Below are the Drude plasma energy, density of states near the Fermi level and Fermi velocity of 8 crystals that contain aluminium. They were calculated, not measured. The method was r2SCAN, and the program was the unnamed code. Structures were not relaxed in this step. They had been relaxed beforehand with PBEsol. The column of mean atomic mass was not calculated. It is derived from each formula.

```
crystal  structure  Drude plasma energy (eV)  DOS within 0.2 eV of the Fermi level (states/eV per atom)  mean Fermi velocity (×10⁵ m/s)  mean atomic mass (u)
AlCu3        Fm-3m                       9.3                                                        0.3                           12.29                  54.4
AlCuAg2       P3m1                       7.1                                                        0.3                            9.07                  76.6
ZrAlGa2    Heusler                       6.3                                                        0.8                            4.98                  64.4
Al2CuRh     P4/mmm                       6.1                                                        0.3                            7.43                  55.1
Al2CuAg       Pmm2                       6.1                                                        0.2                            8.79                  56.3
ZrAlCd2    Heusler                       5.4                                                        0.8                            4.35                  85.8
NbAl      I4_1/amd                       4.5                                                        0.5                            4.77                  59.9
NbAlCN        P3m1                       3.1                                                        0.6                            2.29                  36.5
```

AlCu3 has the highest Drude plasma energy of the table, 9.3 eV. NbAlCN has the lowest, 3.1 eV. The Fermi velocity and the Drude plasma energy tend to rise together. This holds for most, though not necessarily all, entries. Al2CuAg and ZrAlGa2 go against this tendency. Al2CuAg has the higher Fermi velocity, 8.79 ×10⁵ m/s against 4.98 ×10⁵ m/s. Yet its Drude plasma energy is lower, 6.1 eV against 6.3 eV. Taken together, the 4 crystals that contain copper average 7.2 eV in Drude plasma energy. The remaining crystals average 4.8 eV.